Density of states near the Fermi level, outward shift of the neighbours, maximum shift of a host atom and defect formation energy calculated for point defects in crystals that contain ruthenium

The values in the table were obtained from r2SCAN calculations in the unnamed code and cover the density of states near the Fermi level, outward shift of the neighbours, maximum shift of a host atom and defect formation energy of 7 point defects in crystals that contain ruthenium.

\begin{tabular}{lrrrrrr}
\hline
crystal & crystal structure & defect & DOS within 0.4 eV of the Fermi level (states/eV per atom) & mean outward shift of neighbours (Å) & max. shift of a host atom (Å) & defect formation energy (eV) \\
\hline
PtRu2 & Immm & Pt-on-Ru antisite, cell of 27 atoms & 0.9 & 0.034 & 0.0 & -0.1 \\
NiPd2RuGe2 & P-4m2 & Ru-on-Ni antisite, cell of 24 atoms & 0.7 & 0.074 & 0.1 & 1.3 \\
Al3NiRu & I4mm & Al-on-Ni antisite, cell of 25 atoms & 0.2 & 0.032 & 0.1 & 1.5 \\
RuMo2N3 & Cmc2\_1 & N vacancy (next to 5 Mo and 1 Ru), cell of 35 atoms & 0.5 & -0.028 & 0.1 & 1.6 \\
Mg2Ga3Ru & R-3m & Ga-on-Ru antisite, cell of 24 atoms & 0.3 & 0.023 & 0.1 & 2.1 \\
PtRu3 & Imm2 & Pt vacancy, cell of 35 atoms & 1.0 & -0.055 & 0.1 & 2.3 \\
Ru3Mo & P6\_3/mmc & Mo vacancy, cell of 23 atoms & 1.0 & -0.035 & 0.1 & 3.3 \\
\hline
\end{tabular}

The highest defect formation energy in the table was found for the Mo vacancy in Ru3Mo (3.3 eV), the lowest defect formation energy for the Pt-on-Ru antisite in PtRu2 (-0.1 eV). On the whole, the outward shift of the neighbours was smaller where the defect formation energy was higher, although the tendency was not strict. Comparing the Ru-on-Ni antisite in NiPd2RuGe2 with the Pt-on-Ru antisite in PtRu2 went against the tendency: the defect formation energy of the Ru-on-Ni antisite in NiPd2RuGe2 was higher (1.3 eV against -0.1 eV), yet its outward shift of the neighbours was larger (0.074 Å against 0.034 Å).

Each defect was neutral, and its energy was calculated for exchange of atoms with the pure elements.